The densities of states near the Fermi level of crystals of space group P-6m2

Calculations with LDA in GPAW 26.7.0 gave the densities of states near the Fermi level of 17 crystals of space group P-6m2. The table below shows the results. The crystal structures had been relaxed with rVV10 before these calculations. Unlike the other values, the mean atomic mass follows directly from the formula.

| crystal | DOS within 0.2 eV of the Fermi level (states/eV per atom) | mean atomic mass (u) |
|---|---|---|
| NbWTe4 | 0.576 | 131 |
| InPbAsI2 | 0.131 | 130 |
| GePbSe2 | 0.129 | 109 |
| TaCoTe2Se2 | 0.850 | 109 |
| TaMnTe2Se2 | 0.782 | 108 |
| HgGeSe2 | 0.303 | 108 |
| TiTaTe2Se2 | 0.762 | 107 |
| ZrWTe2S2 | 0.400 | 99 |
| NbWSe4 | 0.485 | 99 |
| CdGeSe2 | 0.448 | 86 |
| MoAsBr | 0.991 | 84 |
| ReSnS4 | 0.390 | 72 |
| MoPBr | 1.057 | 69 |
| NbWS4 | 0.450 | 67 |
| TaNbS4 | 0.853 | 67 |
| MgGeSe2 | 0.385 | 64 |
| SiC | 0.081 | 20 |

The lowest density of states near the Fermi level is found for SiC, with 0.081 states/eV per atom. The highest is found for MoPBr, with 1.057 states/eV per atom. No clear link between the density of states near the Fermi level and the mean atomic mass appears in these data.